Below are the ionisation energy, mean nearest-neighbour distance and minimum direct gap of 10 films with (001) faces that contain oxygen. They were calculated with r2SCAN. The program was VASP.

```
crystal       crystal structure    film  ionisation energy (eV)  mean nearest-neighbour distance (Å)  minimum direct gap (eV)
Ba2PdO3(001)               Immm  13.2 Å                    2.39                               2.2588                     0.76
MgGeO3(001)                Pnma   5.0 Å                    6.45                               1.8604                     2.98
TiO2(001)                  Pnma  18.1 Å                    6.89                               1.8372                     3.15
Ta2O5(001)                 C2/c   8.1 Å                    8.67                               1.8448                     3.47
CaTiO3(001)                Pnma   5.3 Å                    6.24                               1.9394                     3.52
BiPO4(001)                 Cmcm   3.6 Å                    7.38                               1.6476                     3.55
Y2HfO5(001)                Cmcm  16.1 Å                    4.55                               2.0942                     3.77
NbAlO4(001)                C2/m   6.2 Å                    7.12                               1.8592                     4.14
HfO2(001)                  Pnma   6.5 Å                    7.14                               2.0477                     4.71
BeO(001)               P4_2/mnm  10.8 Å                    7.30                               1.5817                     6.22
```

No crystal in the table has a mean nearest-neighbour distance above that of Ba2PdO3(001), which is 2.2588 Å. None has a mean nearest-neighbour distance below that of BeO(001), which is 1.5817 Å. The table shows a tendency. The mean nearest-neighbour distance mostly falls as the ionisation energy grows. Ta2O5(001) and BeO(001) go against this tendency. The ionisation energy of Ta2O5(001) is higher, at 8.67 eV against 7.30 eV. Yet its mean nearest-neighbour distance is larger, at 1.8448 Å against 1.5817 Å. The tendency also fails for HfO2(001) and MgGeO3(001). Here HfO2(001) has a higher ionisation energy (7.14 eV versus 6.45 eV). Its mean nearest-neighbour distance, however, is larger (2.0477 Å versus 1.8604 Å).